For 10 crystals that contain arsenic, the maximum zone-centre phonon frequency without LO shift, density and minimum optical phonon frequency given below were obtained from PBEsol calculations performed with GPAW 26.7.0.

```
crystal,"max. phonon at Γ, no LO shift (cm⁻¹)",density (g/cm³),min. optical phonon at Γ (cm⁻¹)
SrNiCuAs2 (I-4m2),227.9,6.8,25.7
Ga2InSb2As (Imm2),252.9,5.6,52.1
In3AsP2 (Imm2),324.9,5.1,56.2
SrCd2As2 (P-3m1),169.6,6.1,59.1
Ga3AlAs4 (P-4m2),375.1,4.8,64.5
BaPd2As2 (P4/mmm),220.0,7.9,80.9
BaMg2As2 (P-3m1),265.9,4.2,91.4
GaAlAs2 (P-3m1),261.1,5.5,105.2
KCo2SbAs (I4mm),317.0,5.7,107.9
NiSiAs (half-Heusler),233.5,6.0,186.7
```

Among the crystals considered, Ga3AlAs4 has the highest maximum zone-centre phonon frequency without LO shift (375.1 cm⁻¹) and SrCd2As2 the lowest (169.6 cm⁻¹). The maximum zone-centre phonon frequency without LO shift tends to be lower where the density is higher, although the trend is not strict. One departure from the trend involves In3AsP2 and BaMg2As2: In3AsP2 has the higher density of the two (5.1 g/cm³ versus 4.2 g/cm³) but the higher maximum zone-centre phonon frequency without LO shift (324.9 cm⁻¹ versus 265.9 cm⁻¹). A further exception is found for KCo2SbAs and GaAlAs2. Although KCo2SbAs has the higher density (5.7 g/cm³ against 5.5 g/cm³), its maximum zone-centre phonon frequency without LO shift is higher than that of GaAlAs2 (317.0 cm⁻¹ against 261.1 cm⁻¹).